For 9 crystals that contain iron, the mean nearest-neighbour distance and product of resistivity and mean free path were calculated with PBEsol, using GPAW, and the results are collected in the table.

```
crystal  structure  mean nearest-neighbour distance (Å)  resistivity × mean free path (×10⁻¹⁶ Ω m²)
FeAg        P4/mmm                               2.6770                                       7.478
FePt        P4/mmm                               2.6643                                       7.645
FeW      CsCl type                               2.5827                                       6.550
FeRh     CsCl type                               2.5756                                       7.660
FeRu       WC type                               2.5113                                       4.527
AlFe     CsCl type                               2.4729                                       6.031
LaFeGe3       I4mm                               2.4573                                      19.754
FeCo     CsCl type                               2.4344                                       7.366
FeB           Cmcm                               1.9669                                       6.808
```

Of all crystals in the table, LaFeGe3 has the largest product of resistivity and mean free path, at 19.754 ×10⁻¹⁶ Ω m², and FeRu the smallest, at 4.527 ×10⁻¹⁶ Ω m². Between the product of resistivity and mean free path and the mean nearest-neighbour distance, no consistent trend can be seen here.